### Table of change in volume per atom and distance to the site's neighbours for point defects in crystals that contain silicon

Calculations with CHGNet 0.3.0, performed in the chgnet package, provide the change in volume per atom and distance to the site's neighbours of the 9 point defects in crystals that contain silicon shown below.

| crystal | crystal structure | defect | change in volume (%) | mean distance to neighbours (Å) |
|---|---|---|---|---|
| Si4Ge | R3m | 25% Ga | 0.1 | 2.452 |
| Si4SnC5 | P3m1 | 8.33% Ga | 0.6 | 2.014 |
| Si5Ge | C2/m | 10% As | 0.7 | 2.430 |
| Ta3VSi4 | Pmm2 | 8.33% W | -0.6 | 2.782 |
| TiSiO4 | C2 | 6.25% N, +0.5% biaxial strain in the (110) plane | 0.7 | 1.743 |
| Mn3Si | Fm-3m | As-doped, cell of 32 atoms | 0.5 | 2.447 |
| Co2PdSi6 | P-3m1 | Cu-doped, cell of 36 atoms | -0.6 | 2.452 |
| Si2Ge3Sn | P3m1 | Mg-doped, cell of 48 atoms | -0.6 | 2.658 |
| TiNbSi4 | C2/m | 25% W | -1.5 | 2.645 |

At 2.782 Å, Ta3VSi4 with 8.33% W has the largest distance to the site's neighbours in the table, and TiSiO4 with 6.25% N, at 1.743 Å, has the smallest. Crystals with a larger distance to the site's neighbours generally have a smaller change in volume per atom. Compared with TiNbSi4 with 25% W, Ta3VSi4 with 8.33% W has a larger distance to the site's neighbours (2.782 Å versus 2.645 Å) but a larger change in volume per atom (-0.6 % versus -1.5 %), contrary to the general pattern.